Volumes per atom for crystals of space group Immm

For 7 crystals of space group Immm we calculated the volumes per atom with r2SCAN in VASP. The values are set out in the following table. Mean atomic mass is included for reference. It is set by the formula and is not a calculated quantity.

| crystal | volume per atom (Å³) | mean atomic mass (u) |
|---|---|---|
| Pt | 15.5 | 195 |
| YSe2 | 25.8 | 82 |
| CuSb | 19.5 | 93 |
| CeO2 | 13.4 | 57 |
| YbB | 18.1 | 92 |
| Rb2BiSb2 | 38.4 | 125 |
| Sc2Al | 22.9 | 39 |

No clear trend links mean atomic mass with volume per atom across these crystals. At the top of the range for volume per atom is Rb2BiSb2, with 38.4 Å³. At the bottom is CeO2, with 13.4 Å³.